# Table of density, lattice parameter a and formation energy for crystals of space group P-62m

I calculated the density, lattice parameter a and formation energy of 9 crystals of space group P-62m with optB88-vdW, using SIESTA, and collected the results in the table below. The column with the mean atomic mass comes from the formulas, not from the calculations.

| crystal | mean atomic mass (u) | density (g/cm³) | a (Å) | formation energy (eV/atom) |
|---|---|---|---|---|
| Zr3Au4Pb2 | 164 | 12.963 | 8.22 | -0.2103 |
| Zr3CuAu3Pb2 | 149 | 12.010 | 7.23 | -0.1479 |
| Hf3As2S3 | 98 | 7.843 | 7.21 | -1.2656 |
| Hf3P2S3 | 87 | 7.366 | 7.14 | -1.3201 |
| Zr3Cu3AuPb2 | 120 | 10.251 | 6.76 | -0.1176 |
| Zr3Cu4Pb2 | 105 | 9.328 | 6.75 | -0.0530 |
| HfRuB | 97 | 12.202 | 6.54 | -0.7656 |
| Cs3NbAl2C3 | 65 | 4.694 | 6.21 | 0.2387 |
| TiCoSi | 45 | 5.693 | 6.06 | -0.7518 |

In this table Zr3Au4Pb2 reaches the highest density, 12.963 g/cm³, while Cs3NbAl2C3 has the lowest density, 4.694 g/cm³. Crystals with a higher mean atomic mass mostly have a higher density as well. Against this tendency, the density of Zr3Cu3AuPb2 (10.251 g/cm³) is lower than that of HfRuB (12.202 g/cm³), although Zr3Cu3AuPb2 has a higher mean atomic mass (120 u against 97 u). Although its atoms are heavier, Zr3Cu3AuPb2 is less dense than HfRuB. Its volume per atom is 19.36 Å³, compared with 13.17 Å³ for HfRuB. Density is the mean atomic mass over the volume per atom, so the larger volume accounts for the difference. Hf3As2S3 and HfRuB show how far apart the density can be at nearly equal mean atomic mass: 98 u and 97 u for the mean atomic mass, 7.843 g/cm³ and 12.202 g/cm³ for the density. For the 3 crystals that contain gold, the density averages 11.741 g/cm³, against 7.854 g/cm³ for the remaining ones.

These results do not establish that all of the crystals can be produced. Some of them have so far only been described on paper.